## Defect formation energy and density of states near the Fermi level for a set of point defects in crystals that contain hafnium

For 17 point defects in crystals that contain hafnium, we calculated the defect formation energy and density of states near the Fermi level with PBEsol, using Quantum ESPRESSO 7.5. The results are collected in the table.

\begin{tabular}{lrrrr}
\hline
crystal & crystal structure & defect & defect formation energy (eV) & DOS within 0.4 eV of the Fermi level (states/eV per atom) \\
\hline
ZrHfCN & P3m1 & Zr vacancy, cell of 35 atoms & 6.55 & 0.309 \\
ZrHf2CN2 & P3m1 & Zr vacancy, cell of 23 atoms & 5.05 & 0.159 \\
Zr2Hf3N5 & Immm & N vacancy (site 3 of 3), cell of 29 atoms & 3.39 & 0.305 \\
ZrHfTiN3 & P3m1 & Hf vacancy, cell of 23 atoms & 3.33 & 0.314 \\
ZrHf4N5 & R3m & Hf vacancy (site 2 of 4), cell of 29 atoms & 3.32 & 0.311 \\
HfC & rock salt & N interstitial, cell of 55 atoms & 3.06 & 0.179 \\
HfTi2CN2 & Imm2 & N vacancy (site 2 of 2), cell of 29 atoms & 2.89 & 0.341 \\
HfNi4As2 & P4\_2/mnm & Ni-on-Hf antisite, cell of 28 atoms & 2.56 & 0.697 \\
HfNb2CN2 & P-3m1 & Hf vacancy, cell of 23 atoms & 2.44 & 0.287 \\
HfSi & Pnma & Si-on-Hf antisite, cell of 32 atoms & 2.16 & 0.350 \\
Hf5CN4 & I4/m & C-on-N antisite, cell of 30 atoms & 1.63 & 0.249 \\
HfNbCN & R3m & C-on-N antisite, cell of 28 atoms & 1.55 & 0.303 \\
Zr2Hf2C3N & R-3m & C vacancy (next to 6 Zr), cell of 31 atoms & 1.51 & 0.220 \\
Hf2Ti2CN3 & R3m & C vacancy, cell of 31 atoms & 1.46 & 0.354 \\
HfTi2N3 & P-3m1 & Hf-on-Ti antisite, cell of 24 atoms & 0.17 & 0.347 \\
HfTi3N4 & Cmmm & Hf-on-Ti antisite (site 1 of 2), cell of 32 atoms & 0.13 & 0.385 \\
ZrHfAl4C5 & R3m & Hf-on-Al antisite (site 2 of 4), cell of 33 atoms & -0.46 & 0.131 \\
\hline
\end{tabular}

If you sort the crystals by density of states near the Fermi level, the defect formation energy column shows no clear pattern. Compare the Zr vacancy in ZrHfCN and the Hf vacancy in ZrHfTiN3. Their density of states near the Fermi level is almost equal, at 0.309 states/eV per atom and 0.314 states/eV per atom, while the defect formation energy is 6.55 eV for the Zr vacancy in ZrHfCN and 3.33 eV for the Hf vacancy in ZrHfTiN3. The highest defect formation energy in the table belongs to the Zr vacancy in ZrHfCN and the lowest defect formation energy to the Hf-on-Al antisite in ZrHfAl4C5. In these calculations the defects are neutral, and the energies assume that atoms are exchanged with the pure elements.